For this exercise we calculated the mean nearest-neighbour distance and minimum direct gap of 10 films that contain nitrogen with rev-vdW-DF2, using CP2K, and collected the results in the table.

```
crystal            crystal structure                    film  mean nearest-neighbour distance (Å)  minimum direct gap (eV)
AlBN2(11-20)                       –   7 Å, N at the surface                                1.599                    2.440
AlGaAsN(11-20)                  P3m1                   3.6 Å                                1.975                    2.149
Al5B5P2N8(11-20)                   –   7 Å, P at the surface                                1.654                    1.845
Al5B5As2N8(11-20)                  –  7 Å, As at the surface                                1.667                    1.581
Al5B5Sb2N8(11-20)                  –  7 Å, Sb at the surface                                1.689                    1.352
YSc2In2N5(110)                  C2/m                   9.4 Å                                2.156                    0.546
YSc3Ga2In3N9(010)                  –  7 Å, Ga at the surface                                2.224                    0.386
InBSbN(11-20)                   P3m1                   7.2 Å                                1.838                    0.336
YIn2N3(010)                     Immm                   4.8 Å                                2.338                    0.293
ScN(001)                   rock salt                   6.8 Å                                2.194                    0.160
```

The mean nearest-neighbour distance ranges from 1.599 Å for AlBN2(11-20) to 2.338 Å for YIn2N3(010). Crystals with a larger mean nearest-neighbour distance mostly have a smaller minimum direct gap, although this is a tendency rather than a strict rule. Compare AlGaAsN(11-20) with Al5B5As2N8(11-20). Although AlGaAsN(11-20) has the larger mean nearest-neighbour distance of the two (1.975 Å against 1.667 Å), its minimum direct gap of 2.149 eV is larger than the 1.581 eV of Al5B5As2N8(11-20).